Calculations with PBEsol in SIESTA give the density of states near the Fermi level and work function listed below for 11 films with (101) faces. The structures entering these calculations were taken from an earlier relaxation with r2SCAN.

| crystal | crystal structure | film | DOS within 0.2 eV of the Fermi level (states/eV per atom) | work function (eV) |
|---|---|---|---|---|
| NiRuSi4(101) | P4/mmm | 9.5 Å | 0.518 | 5.0 |
| TiNiSi4(101) | P4/mmm | 6.3 Å | 0.417 | 4.8 |
| VO2(101) | P4_2/mnm | 11.9 Å | 0.359 | 4.8 |
| TlNi2S2(101) | I4/mmm | 3.6 Å | 0.698 | 4.4 |
| LaNi2As2(101) | I4/mmm | 7.6 Å | 0.848 | 4.4 |
| NiPdSn4(101) | P4/mmm | 7.3 Å | 0.487 | 4.3 |
| CoCuSn4(101) | P4/mmm | 3.6 Å | 0.864 | 4.1 |
| BaRu2As2(101) | I4/mmm | 7.8 Å | 0.914 | 3.9 |
| Ba2LuCu3O6(101) | P4/mmm | 3.6 Å | 1.119 | 3.6 |
| V5S4(101) | I4/m | 11.8 Å | 0.725 | 3.4 |
| Ti2N(101) | rutile | 10.2 Å | 0.944 | 2.5 |

Of all crystals listed, Ba2LuCu3O6(101) has the highest density of states near the Fermi level (1.119 states/eV per atom), while VO2(101) has the lowest (0.359 states/eV per atom). In most cases, the crystals with a larger work function are those with a lower density of states near the Fermi level. An exception is found in CoCuSn4(101) and V5S4(101): although the work function of CoCuSn4(101) is larger (4.1 eV against 3.4 eV), its density of states near the Fermi level is higher than that of V5S4(101) (0.864 states/eV per atom against 0.725 states/eV per atom). Among the crystals listed, 5 contain nickel. Their mean density of states near the Fermi level is 0.594 states/eV per atom, compared with 0.821 states/eV per atom for the rest.